Minimum optical phonon frequency and density of states near the Fermi level in a set of crystals of space group Fm-3m

For 8 crystals of space group Fm-3m we calculated the minimum optical phonon frequency and density of states near the Fermi level with PBE, using VASP, and the results are collected in the following table.

```
crystal,min. optical phonon at Γ (cm⁻¹),DOS within 0.2 eV of the Fermi level (states/eV per atom)
Li3Pt,193.5,0.3
TaRuPb2O6,-106.8,0.3
Li3Cd,172.4,0.5
Mo3Si,159.3,0.7
AlMo3,167.1,0.8
Sr3Cd,28.3,1.0
Li3La,185.1,1.2
Ni3Ag,156.6,1.5
```

The highest minimum optical phonon frequency belongs to Li3Pt (193.5 cm⁻¹). The lowest minimum optical phonon frequency belongs to TaRuPb2O6 (-106.8 cm⁻¹). Sorting by minimum optical phonon frequency leaves the density of states near the Fermi level without a clear pattern. The 3 crystals that contain lithium have a mean minimum optical phonon frequency of 183.7 cm⁻¹, the others one of 80.9 cm⁻¹. In the table, a negative phonon frequency stands for an imaginary one. An imaginary frequency means that the structure is not stable in this form.